# Band gap, electron affinity and mean nearest-neighbour distance for a set of films that contain aluminium

r2SCAN calculations performed in the unnamed plane-wave code provide the band gap, electron affinity and mean nearest-neighbour distance of the 11 films that contain aluminium collected here.

\begin{tabular}{lrrrrr}
\hline
crystal & crystal structure & film & band gap (eV) & electron affinity (eV) & mean nearest-neighbour distance (Å) \\
\hline
AlBPN(11-20) & P3m1 & 7.9 Å & 2.1 & 3.249 & 1.7078 \\
Al3GaO6(11-20) & R-3 & 4.9 Å & 4.1 & 3.551 & 1.7751 \\
AlInCu2O4(10-10) & P-3m1 & 10.6 Å & 0.7 & 4.191 & 1.8826 \\
AlGa4InN6(010) & Cm & 9.8 Å & 2.1 & 4.124 & 1.9009 \\
Al2GaAs2P(11-20) & P3m1 & 4.0 Å & 2.3 & 3.611 & 2.3403 \\
Al2GaIn2P5(11-20) & R3m & 8.0 Å & 1.7 & 4.005 & 2.3739 \\
AlGaSbP(11-20) & R3m & 4.2 Å & 2.0 & 3.660 & 2.3755 \\
Al5As3P2(11-20) & R3m & 6.0 Å & 0.6 & 4.993 & 2.3847 \\
Al4GaAs5(010) & Cm & 6.0 Å & 0.7 & 4.924 & 2.4353 \\
GaAlSb2(110) & I-42d & 4.3 Å & 1.5 & 3.733 & 2.6078 \\
AlGa2InSb4(11-20) & R3m & 11.0 Å & 0.8 & 4.004 & 2.6700 \\
\hline
\end{tabular}

A larger electron affinity is, for most entries, accompanied by a smaller band gap. Compared with GaAlSb2(110), AlGa4InN6(010) combines a larger electron affinity (4.124 eV versus 3.733 eV) with a larger band gap (2.1 eV versus 1.5 eV), contrary to the tendency stated above. Although the electron affinity of AlInCu2O4(10-10), 4.191 eV, is almost equal to that of AlGa4InN6(010), 4.124 eV, their band gaps differ clearly, at 0.7 eV and 2.1 eV.